Change in volume per atom, distance to the site's neighbours and maximum gap near the Fermi level of point defects in crystals that contain zinc

For 15 point defects in crystals that contain zinc I computed the change in volume per atom, distance to the site's neighbours and maximum gap near the Fermi level with PBEsol in GPAW, and the results are collected in the table below.

```
crystal,crystal structure,defect,change in volume (%),mean distance to neighbours (Å),max. gap near the Fermi level (eV)
CdZnS2,Cmc2_1,"25% Sb, −2% biaxial strain in the (10-10) plane",0.52,2.7445,0.4
ZnCo2S4,spinel,"Ti-doped, cell of 28 atoms",1.67,2.4093,0.4
ZnCd3Se4,P-43m,"As-doped, cell of 32 atoms",-0.19,2.5198,0.5
ZnCdSe2,P3m1,12.5% Cl,2.61,2.6503,0.5
TiZnCdSe4,I-4,"Hg-doped, −3% biaxial strain in the (001) plane, cell of 35 atoms",-0.01,2.6411,0.6
ZnCd2HgS4,P3m1,"Al-doped, cell of 32 atoms",-0.57,2.3015,0.8
ZnCdTe2,R3m,14.3% Al,0.08,2.6516,0.8
MgZnSnO4,Imma,"Ta-doped, cell of 28 atoms",1.12,1.8694,0.9
ZnS,wurtzite,25% Ga,5.67,2.4731,1.0
ZnSe,wurtzite,"I-doped, cell of 36 atoms",3.10,2.7818,1.2
Zn2CdS3,P3m1,"Cu-doped, cell of 36 atoms",-2.12,2.2586,1.3
Zn4SiGeO8,P3m1,"N-doped, cell of 28 atoms",-0.23,1.7226,1.5
ZnO,rock salt,12.5% H,1.39,2.1521,1.8
MgZnO2,R-3m,"Al-doped, cell of 32 atoms",0.86,1.9819,2.1
ZnGeO3,R-3,"Cd-doped, cell of 40 atoms",1.90,2.1293,2.2
```

The distance to the site's neighbours does not follow the change in volume per atom in any clear way in this set. The 7 crystals that contain cadmium have a mean change in volume per atom of 0.05 %, against 1.94 % for the rest. ZnS with 25% Ga has the largest change in volume per atom in the table at 5.67 %, while Cu-doped Zn2CdS3 has the smallest at -2.12 %.